This table covers 10 crystals of space group Pmm2. For each crystal it gives the bulk modulus, mean nearest-neighbour distance, shear modulus and longitudinal speed of sound. The values come from calculations with SevenNet-l3i5 in SevenNet 0.13.0.

```
crystal      bulk modulus (GPa)  mean nearest-neighbour distance (Å)  shear modulus (GPa)  longitudinal speed of sound (km/s)
MgZnTeSe                     44                                2.592                 17.6                               3.949
Ni3Ag2AuSn2                 127                                2.714                 22.3                               3.819
Al3GaSb2As2                  56                                2.565                 23.2                               4.577
SrTi2PbO6                    53                                1.998                 36.3                               4.182
Al2Ni2Cu3Ag                 132                                2.544                 36.9                               4.884
Ta5NbHgSn                   182                                2.723                 37.0                               3.997
Si7C                         94                                2.151                 47.1                               8.003
MnFe3CoPd3                  166                                2.548                 55.0                               5.095
CoNiCuPd                    181                                2.487                 59.7                               5.167
TaMoC2                      233                                2.228                151.4                               6.168
```

The mean nearest-neighbour distance and the longitudinal speed of sound tend to move in opposite directions. There may be exceptions. Compare MnFe3CoPd3 with SrTi2PbO6. MnFe3CoPd3 has a mean nearest-neighbour distance of 2.548 Å, SrTi2PbO6 one of 1.998 Å. Still, MnFe3CoPd3 has a higher longitudinal speed of sound, with 5.095 km/s against 4.182 km/s. No crystal in the table has a mean nearest-neighbour distance above that of Ta5NbHgSn, which is 2.723 Å. No crystal has one below that of SrTi2PbO6, which is 1.998 Å. Calculations of this kind do not show whether all of these crystals can be made. Some of them exist only on paper.